This entry covers 6 crystals that contain lutetium. Their mean nearest-neighbour distance, Grüneisen parameter, entropy at 298 K and bulk modulus were calculated with PET-OMAD-S, using UPET 0.3.1.

```
crystal      structure  mean nearest-neighbour distance (Å)  Grüneisen parameter at 300 K  entropy at 298 K (J/(K·mol of atoms))  bulk modulus (GPa)
LuPt3       Cu3Au type                                2.852                          2.31                                   42.7              190.45
LuAl3       Cu3Au type                                2.938                          2.34                                   29.7               63.93
LuAuSn    half-Heusler                                2.845                          2.11                                   44.0               90.76
LuNi2B2C        I4/mmm                                1.832                          1.46                                   20.9              192.24
LuIn3       Cu3Au type                                3.203                          1.67                                   48.5               62.78
LuTiN2          P4/mmm                                2.208                          3.11                                   19.3              202.24
```

The highest entropy at 298 K here is 48.5 J/(K·mol of atoms), for LuIn3. The lowest is 19.3 J/(K·mol of atoms), for LuTiN2. Sorting by bulk modulus roughly sorts by entropy at 298 K in the opposite direction. The match is not exact.

Compare LuPt3 with LuAl3. The bulk modulus of LuPt3 is higher, at 190.45 GPa versus 63.93 GPa. Its entropy at 298 K, at 42.7 J/(K·mol of atoms) versus 29.7 J/(K·mol of atoms), is higher all the same. LuAl3 and LuIn3 have nearly the same bulk modulus, at 63.93 GPa and 62.78 GPa. Their entropy at 298 K differs clearly, at 29.7 J/(K·mol of atoms) and 48.5 J/(K·mol of atoms).